# Results for crystals of three elements: isotopically pure lattice thermal conductivity at 300 K, volume per atom and density

The table lists the isotopically pure lattice thermal conductivity at 300 K, volume per atom and density of 6 crystals of three elements, calculated with PET-OMAD-S in UPET.

```
crystal      structure  lattice thermal conductivity at 300 K, single isotopes (W/(m K))  volume per atom (Å³)  density (g/cm³)
LuTaO4            C2/c                                                               2.2                11.801              9.8
TiPdSi    half-Heusler                                                              31.8                16.358              6.2
Sr6HfO8          Fm-3m                                                               4.4                16.977              5.4
Ga3InAs4         P-43m                                                              16.9                24.064              5.4
Zn2TeS             R3m                                                              10.2                23.485              5.1
Ga3SbP2           P3m1                                                              17.6                22.667              4.8
```

In most pairs, the crystal with the higher density has the smaller volume per atom. Compare Ga3InAs4 with Ga3SbP2: the density is 5.4 g/cm³ against 4.8 g/cm³, while the volume per atom is 24.064 Å³ against 22.667 Å³, so Ga3InAs4 has the larger volume per atom despite the higher density. Although Ga3InAs4 has more volume per atom than Ga3SbP2, it is the denser of the two. Its atoms are heavier on average, 78 u against 65 u. Density equals mean atomic mass divided by volume per atom, and here the mass difference dominates. Of all entries, Ga3InAs4 reaches the largest volume per atom (24.064 Å³) and LuTaO4 the smallest (11.801 Å³).